Below are the bulk modulus, Debye temperature, density and volume per atom of 10 crystals of space group Cm. The values are results of MACE-MPA-0+D3(BJ) calculations carried out with MACE 0.3.16.

| crystal | bulk modulus (GPa) | elastic Debye temperature (K) | density (g/cm³) | volume per atom (Å³) |
|---|---|---|---|---|
| ScAl2InS6 | 61 | 338.44 | 3.303 | 20.4 |
| Mg2SiGeO6 | 159 | 580.56 | 4.198 | 9.7 |
| Al3In3SbAs2P3 | 73 | 296.20 | 4.362 | 25.1 |
| AlGa3In2Sb2As4 | 59 | 249.68 | 5.253 | 26.6 |
| In3Sb3Te4SeS4 | 32 | 156.61 | 5.840 | 27.1 |
| CdHgS2 | 56 | 163.68 | 6.087 | 25.7 |
| Ba2Zr3HfSn2O12 | 143 | 437.53 | 6.414 | 15.0 |
| Hg7Te5S2 | 39 | 129.47 | 7.687 | 32.5 |
| LaLu5Sc2O12 | 143 | 377.34 | 8.165 | 13.2 |
| HfTi2Pb3O9 | 99 | 263.92 | 8.653 | 13.3 |

The Debye temperature and the bulk modulus tend to increase together: crystals with a higher Debye temperature mostly have a higher bulk modulus. ScAl2InS6 has a higher Debye temperature than HfTi2Pb3O9 (338.44 K against 263.92 K), but its bulk modulus is lower (61 GPa against 99 GPa).

These results do not indicate whether every listed crystal can be made. Some of the crystals exist only on paper.